## Band gap and electron affinity for a set of sheets that contain sulfur

This section collects band gap and electron affinity for 8 sheets that contain sulfur. The values are results of PBEsol calculations carried out with GPAW 26.7.0.

| crystal | band gap (eV) | electron affinity (eV) |
|---|---|---|
| ZrTi2S6 | 0.2 | 5.7 |
| Zr4TeSe3S4 | 0.3 | 5.2 |
| Ge2Bi2S5 | 0.6 | 5.1 |
| Bi6Sb2Se11S | 0.7 | 5.1 |
| Zr3HfS12 | 1.0 | 5.0 |
| SiS2 | 1.6 | 3.9 |
| BePS3 | 2.0 | 4.0 |
| Sn3S2O4 | 2.8 | 4.7 |

The band gap and the electron affinity tend to move in opposite directions: a larger band gap usually comes with a smaller electron affinity. Not every pair follows the rule. For Sn3S2O4 the band gap is 2.8 eV and for SiS2 it is 1.6 eV, yet the electron affinity of Sn3S2O4 (4.7 eV) is larger than that of SiS2 (3.9 eV).